**Overview of density, formation energy and minimum direct gap in crystals that contain indium**

For 17 crystals that contain indium, the density, formation energy and minimum direct gap were calculated with PBEsol in VASP 6.6.1. The results are given below.

```
crystal,density (g/cm³),formation energy (eV/atom),minimum direct gap (eV)
Al5InSb4As2 (Cm),4.407,-0.17,0.50
ScIn3Bi2N6 (C2),8.963,0.03,0.51
Ga2InN3 (P6_3mc),6.459,-0.36,0.55
ScGa2In3N6 (Cm),6.119,-0.46,0.82
KInSe2 (P-4m2),3.771,-0.76,0.92
Al3InSe6 (Cm),4.776,-0.69,0.98
Al2GaInS6 (P-3m1),3.647,-0.72,1.01
Y4InN5 (R-3m),6.442,-1.49,1.10
Sc5InN6 (P-3m1),5.132,-1.70,1.18
LaInTeSe (R3m),5.841,-1.15,1.37
Sc2Ga2InN5 (Immm),6.323,-0.81,1.51
CsInS2 (R-3m),4.924,-0.90,1.96
ScInTl2F6 (Fm-3m),6.116,-2.56,2.23
Li2GaInO4 (P2/m),5.504,-1.91,2.81
LiInW2O8 (P2),7.364,-2.15,3.11
LiInSi2O6 (C2/c),4.011,-2.51,3.92
KInP2O7 (C2),3.076,-2.20,3.99
```

Across the table, KInP2O7 is at the top end of the minimum direct gap range with 3.99 eV, and Al5InSb4As2 is at the bottom end with 0.50 eV. As a rule, the minimum direct gap falls as the formation energy rises, although individual crystals deviate. The tendency does not hold for Sc2Ga2InN5 and Y4InN5. Although Sc2Ga2InN5 has a higher formation energy (-0.81 eV/atom against -1.49 eV/atom), its minimum direct gap is larger (1.51 eV against 1.10 eV). A further case concerns CsInS2 and Sc5InN6. Here CsInS2 has the higher formation energy, -0.90 eV/atom against -1.70 eV/atom for Sc5InN6, and its minimum direct gap (1.96 eV) is still larger than that of Sc5InN6 (1.18 eV). The 4 crystals that contain oxygen have a mean minimum direct gap of 3.46 eV, against 1.13 eV for the others. The formation energy is almost equal for ScInTl2F6 and LiInSi2O6, at -2.56 eV/atom and -2.51 eV/atom. Their minimum direct gap differs clearly, with 2.23 eV against 3.92 eV.